Table of outward shift of the neighbours and maximum atomic spin moment for point defects in crystals that contain lithium

Using GPAW with PBE, we calculated the outward shift of the neighbours and maximum atomic spin moment for 11 point defects in crystals that contain lithium. The table shows what came out.

```
crystal,crystal structure,defect,mean outward shift of neighbours (Å),max. spin moment of an atom (μB)
LiBr,I4/mmm,"Br vacancy, +2% biaxial strain in the (001) plane, cell of 31 atoms",-0.02,0.014
LiI,wurtzite,"I vacancy, −1.2% biaxial strain in the (0001) plane, cell of 35 atoms",-0.23,0.018
LiH,rock salt,"H vacancy, cell of 53 atoms",0.05,0.024
Na3LiI4,P-43m,"Li vacancy, cell of 31 atoms",0.06,0.094
LiInSe2,Pna2_1,"In vacancy, cell of 31 atoms",-0.45,0.182
LiP5,Pna2_1,"P vacancy (site 1 of 5), cell of 23 atoms",0.38,0.194
Li4SiGeS6,Cm,"Li vacancy (site 1 of 2), cell of 35 atoms",-0.06,0.208
NaLiS2,P3m1,"S-on-Li antisite (site 2 of 4), cell of 48 atoms",0.18,0.293
Li2ReCl6,–,"Re-on-Li antisite, sheet, cell of 36 atoms",-0.13,2.203
LiCrAsBr,P3m1,"Cr-on-Li antisite, cell of 36 atoms",0.00,3.449
LiMn2InTe4,I-42m,"Mn vacancy, cell of 31 atoms",-0.06,4.024
```

In this table the maximum atomic spin moment and the outward shift of the neighbours are not related in any clear way. The maximum atomic spin moment spans from 0.014 μB for the Br vacancy in LiBr to 4.024 μB for the Mn vacancy in LiMn2InTe4.